Calculated values of elastic constant C44, maximum zone-centre phonon frequency without LO shift and mean nearest-neighbour distance across crystals of space group P-4m2 that contain selenium

The table lists the elastic constant C44, maximum zone-centre phonon frequency without LO shift and mean nearest-neighbour distance of 12 crystals of space group P-4m2 that contain selenium. We calculate all values with PET-OMAD-S in UPET.

```
crystal      C44 (GPa)  max. phonon at Γ, no LO shift (cm⁻¹)  mean nearest-neighbour distance (Å)
Cd4Te3Se          19.5                                168.94                                 2.75
HgCdSe2           21.8                                179.71                                 2.64
In3CuSb2Se2       24.8                                193.12                                 2.63
In3AgAs2Se2       26.4                                219.21                                 2.62
Hg4Se3S           20.8                                226.12                                 2.62
MgHgSe2           19.9                                275.51                                 2.59
LiIn3As2Se2       22.4                                343.68                                 2.59
Hg2SeS            19.0                                225.62                                 2.58
ZnCd2HgSe4        24.6                                203.11                                 2.57
Zn2TeSe           33.3                                195.10                                 2.51
Zn4Se3S           40.8                                294.63                                 2.40
Be4Te3Se          52.5                                557.62                                 2.37
```

- The table spans mean nearest-neighbour distance values between 2.37 Å, for Be4Te3Se, and 2.75 Å, for Cd4Te3Se.
- A higher maximum zone-centre phonon frequency without LO shift mostly goes with a smaller mean nearest-neighbour distance in this set.
- The trend does not hold for Hg4Se3S and Zn2TeSe. Although the maximum zone-centre phonon frequency without LO shift of Hg4Se3S is higher (226.12 cm⁻¹ against 195.10 cm⁻¹), its mean nearest-neighbour distance is larger (2.62 Å against 2.51 Å).
- The trend also fails for MgHgSe2 relative to ZnCd2HgSe4. For MgHgSe2 we obtain a maximum zone-centre phonon frequency without LO shift of 275.51 cm⁻¹ and a mean nearest-neighbour distance of 2.59 Å, and for ZnCd2HgSe4 the values are 203.11 cm⁻¹ and 2.57 Å. Thus MgHgSe2 has the higher maximum zone-centre phonon frequency without LO shift but the larger mean nearest-neighbour distance.